Calculations with PBE in GPAW 26.7.0 gave the band gap, transverse speed of sound, shear modulus and elastic constant C44 shown below for 7 crystals with the spinel structure.

| crystal | band gap (eV) | transverse speed of sound (km/s) | shear modulus (GPa) | C44 (GPa) |
|---|---|---|---|---|
| ZnAl2Se4 | 1.370 | 2.7 | 34 | 50.44 |
| Al2CdSe4 | 1.262 | 2.3 | 26 | 42.35 |
| Cr2CdSe4 | 0.390 | 2.2 | 26 | 33.05 |
| Y2ZnSe4 | 0.252 | 2.2 | 23 | 27.16 |
| Y2MgSe4 | 1.333 | 2.1 | 19 | 24.44 |
| CaLu2S4 | 2.608 | 1.8 | 15 | 25.56 |
| CaY2Se4 | 2.171 | 1.7 | 11 | 18.77 |

The extremes of elastic constant C44 are 50.44 GPa for ZnAl2Se4 and 18.77 GPa for CaY2Se4. Crystals with a higher elastic constant C44 mostly have a higher shear modulus as well. The tendency does not hold for CaLu2S4 and Y2MgSe4. Although CaLu2S4 has the higher elastic constant C44, 25.56 GPa against 24.44 GPa, its shear modulus of 15 GPa is lower than the 19 GPa of Y2MgSe4.